What follows is a table of 6 crystals of space group I-42d that contain phosphorus with their mean nearest-neighbour distance and lattice parameter c. None of the values is measured. All were calculated at the MS1 level using VASP.

```
crystal  mean nearest-neighbour distance (Å)    c (Å)
CdSnP2                                2.5459  11.6436
MgGeP2                                2.3860  10.6983
CdSiP2                                2.3358  10.5241
GePbP2                                2.4795   8.4352
SiPbP2                                2.4261   8.1470
SiSnP2                                2.4003   7.9987
```

- No crystal in the table exceeds CdSnP2 in lattice parameter c, which reaches 11.6436 Å there, and none falls below SiSnP2, at 7.9987 Å.
- We see no systematic link between the lattice parameter c and the mean nearest-neighbour distance among these crystals.
- If we separate out the 3 crystals that contain silicon, their mean lattice parameter c is 8.8899 Å, against 10.2590 Å for the rest.